Listed here are 11 crystals that contain cobalt with their shear modulus and longitudinal speed of sound. All values were calculated with PET-OMat-S in UPET 0.3.1. These results say nothing about whether each crystal can be made. Several exist only on paper.

| crystal | structure | shear modulus (GPa) | longitudinal speed of sound (km/s) |
|---|---|---|---|
| CaLi9Co2 | P6/mmm | 9.2 | 4.3 |
| CoNiCuIr | Pmm2 | 97.2 | 5.0 |
| TaCoSi2 | Pmmm | 41.1 | 5.0 |
| ScTaMnCo | P4mm | 70.3 | 5.1 |
| Co3GeSnS2 | R-3m | 60.8 | 5.1 |
| TbCoAgB2 | I-4m2 | 74.6 | 5.3 |
| Co9Ag | Amm2 | 75.9 | 5.3 |
| MnFe4Co6Ni5 | Fmmm | 74.8 | 5.4 |
| Fe14CoPd | Pm-3m | 77.3 | 5.6 |
| CoNi4 | C2/m | 98.0 | 6.0 |
| TiNbCo6 | P4/mmm | 102.7 | 6.2 |

The shear modulus ranges from 9.2 GPa for CaLi9Co2 to 102.7 GPa for TiNbCo6. Crystals with a higher longitudinal speed of sound mostly have a higher shear modulus as well. Compared with CoNiCuIr, TbCoAgB2 has the higher longitudinal speed of sound (5.3 km/s against 5.0 km/s), but its shear modulus, 74.6 GPa, is lower than the 97.2 GPa of CoNiCuIr.